We calculated the work function and density of states near the Fermi level of 12 films that contain tungsten with revPBE in SIESTA and give the results in the table. All structures used here come from an earlier relaxation with PBEsol.

| crystal | crystal structure | film | work function (eV) | DOS within 0.2 eV of the Fermi level (states/eV per atom) |
|---|---|---|---|---|
| WP2(010) | Cmc2_1 | 16.7 Å | 4.739 | 0.30 |
| TaWMo2Si8(010) | Cmm2 | 11.8 Å | 4.279 | 0.38 |
| Nb2VWO8(010) | Cmm2 | 10.2 Å | 3.989 | 0.39 |
| HfWN2(11-20) | P-6m2 | 8.8 Å | 3.739 | 0.47 |
| WP(11-20) | WC type | 11.2 Å | 4.373 | 0.54 |
| Nb2WMo2(100) | C2/m | 13.0 Å | 3.050 | 0.66 |
| CoWP(001) | Pnma | 13.4 Å | 3.917 | 0.67 |
| Ta3W2N5(10-10) | – | 8 Å, W at the surface | 4.121 | 0.75 |
| W6Mo(110) | C2/m | 8.6 Å | 4.124 | 0.77 |
| TiNi4W(100) | C2/m | 7.7 Å | 4.381 | 1.08 |
| WMoSi4(100) | C2/m | 3.9 Å | 4.340 | 1.10 |
| TaWMo(100) | Fmm2 | 6.4 Å | 3.333 | 1.31 |

The densities of states near the Fermi level do not follow the work functions in any clear way in these data.